Table of electron affinity, surface energy, band gap and ionisation energy for films that contain iodine

The table below lists the electron affinity, surface energy, band gap and ionisation energy of 13 films that contain iodine, all calculated with PBEsol in Quantum ESPRESSO 7.5.

```
crystal,crystal structure,film,electron affinity (eV),surface energy (J/m²),band gap (eV),ionisation energy (eV)
PtI2(010),P2_1/c,12.8 Å,5.059,0.455,0.5,5.526
AgBiPI(11-20),R3m,8.1 Å,4.215,0.253,0.7,4.933
CsPbI3(010),Pnma,9.5 Å,2.977,0.165,2.7,5.676
CsI(110),CsCl type,19.1 Å,1.479,0.131,3.5,4.974
Cd2PI(11-20),P3m1,4.3 Å,3.434,0.212,2.3,5.692
NaI(110),rock salt,11.3 Å,2.386,0.230,3.2,5.558
Cs2IF(100),P4/mbm,8.7 Å,0.780,0.116,2.7,3.435
Mg2AsI(11-20),P3m1,8.2 Å,3.707,0.516,1.2,4.924
Hg2AsI(11-20),R3m,6.7 Å,3.934,0.102,1.6,5.512
BaIF(100),P4/nmm,9.2 Å,1.482,0.360,3.7,5.226
BaSrI2F2(010),P2_1/m,4.6 Å,1.874,0.278,4.5,6.327
CuI(10-10),wurtzite,10.9 Å,3.152,0.156,1.5,4.649
PbI2(001),rutile,9.5 Å,3.867,0.159,2.1,6.017
```

On the whole, the electron affinity falls as the band gap rises. The trend does not hold for BaSrI2F2(010) and Cs2IF(100). Although the band gap of BaSrI2F2(010) is larger (4.5 eV versus 2.7 eV), its electron affinity (1.874 eV) is larger than that of Cs2IF(100) (0.780 eV).

A second exception is Hg2AsI(11-20), which has a larger band gap than Mg2AsI(11-20) (1.6 eV against 1.2 eV), yet its electron affinity is larger than that of Mg2AsI(11-20) (3.934 eV against 3.707 eV). Looking at the electron affinity, the largest value belongs to PtI2(010) (5.059 eV) and the smallest to Cs2IF(100) (0.780 eV). Of the crystals listed, 3 contain fluorine. Their electron affinity averages 1.379 eV, against 3.421 eV for the remaining ones.